Computed distance to the site's neighbours, change in volume per atom and density of states near the Fermi level for gold-doped crystals

We tabulate the distance to the site's neighbours, change in volume per atom and density of states near the Fermi level for 7 gold-doped crystals. Every entry was calculated. The method is PBEsol, and the program is VASP 6.6.1.

```
crystal     crystal structure                                                             defect  mean distance to neighbours (Å)  change in volume (%)  DOS within 0.4 eV of the Fermi level (states/eV per atom)
TaCo4Mo                 F-43m                                         Au-doped, cell of 24 atoms                           2.4539                   3.0                                                        1.5
PtIr                     R-3m                                         Au-doped, cell of 32 atoms                           2.7643                   0.4                                                        1.3
AlAg                     P3m1                                         Au-doped, cell of 32 atoms                           2.8811                   0.0                                                        0.3
CoSi2                    R-3m  Au-doped, −1% biaxial strain in the (111) plane, cell of 24 atoms                           2.4782                   2.4                                                        0.3
Al6CoNiCu2               P3m1                                         Au-doped, cell of 30 atoms                           2.6547                   1.5                                                        0.2
Co3NiSi8                 Cmmm                                         Au-doped, cell of 24 atoms                           2.4865                   4.1                                                        0.2
AlPt                    P2_13                                         Au-doped, cell of 64 atoms                           2.6621                   0.3                                                        0.2
```

Au-doped AlAg has the largest distance to the site's neighbours in the table, at 2.8811 Å. Au-doped TaCo4Mo has the smallest, at 2.4539 Å. Crystals with a larger distance to the site's neighbours mostly have a smaller change in volume per atom. This is a tendency, not a strict rule. An exception: Au-doped PtIr has a distance to the site's neighbours of 2.7643 Å, above the 2.6621 Å of Au-doped AlPt. Its change in volume per atom, 0.4 %, is larger than the 0.3 % of Au-doped AlPt. Consider the 4 crystals that contain cobalt. On average their distance to the site's neighbours is 2.5183 Å. The other crystals average 2.7692 Å.